**Crystals of space group I-4m2 that contain oxygen: band gap, density and formation energy**

This section collects band gap, density and formation energy for 8 crystals of space group I-4m2 that contain oxygen. The values are results of AM05 calculations carried out with SIESTA.

| crystal | band gap (eV) | density (g/cm³) | formation energy (eV/atom) |
|---|---|---|---|
| Ag2PdPbO4 | 0.000 | 9.17 | -0.43 |
| Ag2PdSnO4 | 0.000 | 8.21 | -0.56 |
| Ag2PdSiO4 | 0.000 | 7.33 | -0.70 |
| Zn4CdO5 | 0.500 | 5.96 | -1.36 |
| MgZn4O5 | 1.244 | 5.09 | -1.68 |
| NbInO4 | 1.965 | 5.30 | -2.26 |
| TiGeO4 | 2.554 | 4.52 | -2.27 |
| NbGaO4 | 1.782 | 5.05 | -2.35 |

If the table is split into the 3 crystals that contain palladium and the remainder, the mean band gap is 0.000 eV in the first group and 1.609 eV in the second. The formation energy and the band gap tend to move in opposite directions: a higher formation energy usually comes with a smaller band gap. An exception is found in NbInO4 and NbGaO4. The formation energy is -2.26 eV/atom for NbInO4 and -2.35 eV/atom for NbGaO4, so NbInO4 has the higher formation energy, while its band gap, 1.965 eV, is larger than that of NbGaO4, 1.782 eV.